For 10 point defects in crystals that contain aluminium, the defect formation energy, maximum shift of a host atom and outward shift of the neighbours were calculated with PET-OMat-S in UPET 0.3.1 and are given in the table.

```
crystal     crystal structure                                                        defect  defect formation energy (eV)  max. shift of a host atom (Å)  mean outward shift of neighbours (Å)
Ti5Al2C3                 R-3m                    Ti vacancy (site 1 of 3), cell of 39 atoms                           7.1                          0.079                                   0.1
Al2Ga3InP6                 Cm                     P vacancy (site 6 of 6), cell of 23 atoms                           3.4                          0.322                                  -0.1
AlIn4As5                   Cm                    As vacancy (site 1 of 5), cell of 29 atoms                           2.5                          0.417                                  -0.2
Al2GaSb3                   Cm                    Al vacancy (site 1 of 3), cell of 35 atoms                           2.2                          0.297                                  -0.3
AlFeCo2               Heusler                           Co-on-Al antisite, cell of 32 atoms                           1.7                          0.019                                   0.0
Al2GaIn3N6               P31m                           Ga-on-Al antisite, cell of 36 atoms                           1.7                          0.062                                   0.1
AlPS4                     I-4                                   S vacancy, cell of 29 atoms                           1.6                          0.633                                  -0.3
AlCo                    P2_13                           Al-on-Co antisite, cell of 32 atoms                           1.0                          0.150                                   0.0
Al7Cu                    Cmmm  Cu-on-Al antisite (next to 11 Al and 1 Cu), cell of 32 atoms                          -0.3                          0.091                                   0.0
AlGa4InN6                P3m1             Al-on-Ga antisite (site 1 of 4), cell of 36 atoms                          -1.8                          0.059                                  -0.1
```

Where the maximum shift of a host atom is larger, the outward shift of the neighbours is usually smaller. An exception is the Ti vacancy in Ti5Al2C3: its maximum shift of a host atom is larger than that of the Co-on-Al antisite in AlFeCo2 (0.079 Å against 0.019 Å), yet its outward shift of the neighbours is larger (0.1 Å against 0.0 Å). The maximum shift of a host atom ranges from 0.019 Å for the Co-on-Al antisite in AlFeCo2 to 0.633 Å for the S vacancy in AlPS4.

All defects are taken as neutral. Their energies are given for atoms exchanged with the pure elements.